For 6 point defects in crystals that contain niobium I calculated the density of states near the Fermi level, distance to the site's neighbours, change in volume per atom and substitution energy with r2SCAN, using the unnamed code. The results are in the table below.

| crystal | crystal structure | defect | DOS within 0.4 eV of the Fermi level (states/eV per atom) | mean distance to neighbours (Å) | change in volume (%) | substitution energy (eV) |
|---|---|---|---|---|---|---|
| Nb2C | CdI2 type | Mn-doped, cell of 27 atoms | 0.413 | 2.167 | −1.06 | 1.268 |
| Nb3Te | Pm-3n | P-doped, cell of 32 atoms | 0.465 | 2.862 | −1.49 | −0.923 |
| Ta2Nb4C3 | Cm | Mo-doped, cell of 27 atoms | 0.344 | 2.162 | −0.71 | 0.686 |
| NbN | NiAs type | In-doped, cell of 36 atoms | 0.257 | 2.314 | 1.12 | 4.847 |
| TaNb3Al12 | P2/m | Ni-doped, cell of 32 atoms | 0.299 | 2.784 | −0.51 | 1.120 |
| Nb | bcc | Cr-doped, cell of 32 atoms | 1.345 | 2.762 | −1.20 | 0.703 |

Sorting by change in volume per atom puts the crystals roughly, but not exactly, in order of falling density of states near the Fermi level. Cr-doped Nb does not fit the trend. Compared with P-doped Nb3Te, its change in volume per atom is larger (−1.20 % against −1.49 %), while its density of states near the Fermi level is higher (1.345 states/eV per atom against 0.465 states/eV per atom). The highest density of states near the Fermi level in the table belongs to Cr-doped Nb (1.345 states/eV per atom), the lowest to In-doped NbN (0.257 states/eV per atom).

For the defects, I used the neutral state and the pure elements as the source and sink of atoms.